The table lists the maximum atomic spin moments of 12 crystals that contain vanadium, calculated with HSE06 in the unnamed code. The structures entering these calculations are those obtained earlier by relaxation with r2SCAN. The column of mean atomic mass follows from the chemical formula and was not calculated.

```
crystal,structure,mean atomic mass (u),max. spin moment of an atom (μB)
Ta2NbVSe8,P-1,94.79,2.246
TaNbV2Se8,P-1,83.96,1.958
ZrNbV2N4,P4/mmm,42.76,1.869
V2WO6,P4_2/mnm,42.41,1.627
V2GeO4F2,Pnma,30.72,1.530
VWO4,Pmn2_1,49.80,1.501
V3MoO8,C2/m,31.40,1.366
TiNbV2O8,Cmmm,30.89,1.162
VO2,Pnma,27.65,0.884
TiV7O16,P1,27.52,0.862
Sr2VO4,I4/mmm,41.45,0.818
HfTi2VO8,Pm,37.76,0.784
```

A higher mean atomic mass is, for the most part, accompanied by a larger maximum atomic spin moment. The tendency does not hold for Sr2VO4 and V2GeO4F2. Although Sr2VO4 has a higher mean atomic mass (41.45 u, compared with 30.72 u), its maximum atomic spin moment is smaller: 0.818 μB against 1.530 μB. Likewise, HfTi2VO8 has the higher mean atomic mass when compared with VO2 (37.76 u against 27.65 u), but the maximum atomic spin moment of HfTi2VO8, 0.784 μB, is smaller than that of VO2, 0.884 μB. No crystal here exceeds Ta2NbVSe8 in maximum atomic spin moment, and none falls below HfTi2VO8.